# A table of sheets that contain indium with their energy above the bulk, mean nearest-neighbour distance and layer spacing

We list below the energy above the bulk, mean nearest-neighbour distance and layer spacing of 6 sheets that contain indium. None of these numbers is measured: all come from SevenNet-0+D3(BJ) calculations run in SevenNet.

| crystal | form | energy above the bulk (J/m²) | mean nearest-neighbour distance (Å) | layer spacing (Å) |
|---|---|---|---|---|
| GaInTeSe | 2 layers | 0.36 | 2.6311 | 8.104 |
| GaInTe2 | 3 layers | 0.32 | 2.6975 | 8.516 |
| GaInSe2 | 3 layers | 0.31 | 2.5676 | 8.272 |
| Ga3InSe4 | 2 layers | 0.30 | 2.4907 | 8.206 |
| GaInS2 | 2 layers | 0.29 | 2.4431 | 7.951 |
| Ga3InSe2S2 | 2 layers | 0.28 | 2.4072 | 8.090 |

The energy above the bulk ranges from 0.28 J/m² for Ga3InSe2S2 up to 0.36 J/m² for GaInTeSe. If we compare two crystals, the one with the larger mean nearest-neighbour distance will in most cases also have the higher energy above the bulk. One exception: GaInTe2 has a larger mean nearest-neighbour distance than GaInTeSe (2.6975 Å against 2.6311 Å), while its energy above the bulk is lower (0.32 J/m² against 0.36 J/m²).